The table below lists the maximum shift of a host atom and outward shift of the neighbours of 13 hafnium vacancies, calculated with PBEsol in VASP 6.6.1.

\begin{tabular}{lrrrr}
\hline
crystal & crystal structure & defect & max. shift of a host atom (Å) & mean outward shift of neighbours (Å) \\
\hline
HfSnSe2S2 & – & Hf vacancy, sheet, cell of 35 atoms & 0.727 & -0.262 \\
ZrHf5N6 & P2/m & Hf vacancy (site 3 of 3), cell of 23 atoms & 0.101 & 0.096 \\
Hf3SnO8 & Immm & Hf vacancy (site 2 of 2), cell of 23 atoms & 0.787 & 0.322 \\
Hf2SnC & P6\_3/mmc & Hf vacancy, cell of 31 atoms & 0.094 & 0.094 \\
HfTiSi2 & Pmn2\_1 & Hf vacancy, cell of 31 atoms & 0.133 & -0.090 \\
Hf2TiCN2 & P3m1 & Hf vacancy (next to 6 N), cell of 23 atoms & 0.104 & 0.097 \\
HfNiGe & I-4m2 & Hf vacancy, +2\% biaxial strain in the (001) plane, cell of 23 atoms & 0.074 & -0.031 \\
Ba2Hf7O16 & R-3 & Hf vacancy (6-fold site), cell of 24 atoms & 0.240 & 0.210 \\
HfO2 & P4\_2/mnm & Hf vacancy, cell of 23 atoms & 0.183 & 0.166 \\
HfPtSi & Pnma & Hf vacancy, cell of 23 atoms & 0.134 & -0.029 \\
Hf2CN & R-3m & Hf vacancy, cell of 27 atoms & 0.131 & 0.112 \\
HfBe2 & P6/mmm & Hf vacancy, cell of 35 atoms & 0.115 & 0.015 \\
ZrHfSe4 & I-4m2 & Hf vacancy, cell of 29 atoms & 0.192 & 0.012 \\
\hline
\end{tabular}

The data showed no consistent trend between the outward shift of the neighbours and the maximum shift of a host atom. Of the entries, 3 contain oxygen. Their mean outward shift of the neighbours was 0.233 Å, against 0.001 Å for the others. The Hf vacancy in Hf3SnO8 came out with the largest outward shift of the neighbours, 0.322 Å. At the other end, the Hf vacancy in HfSnSe2S2 gave -0.262 Å.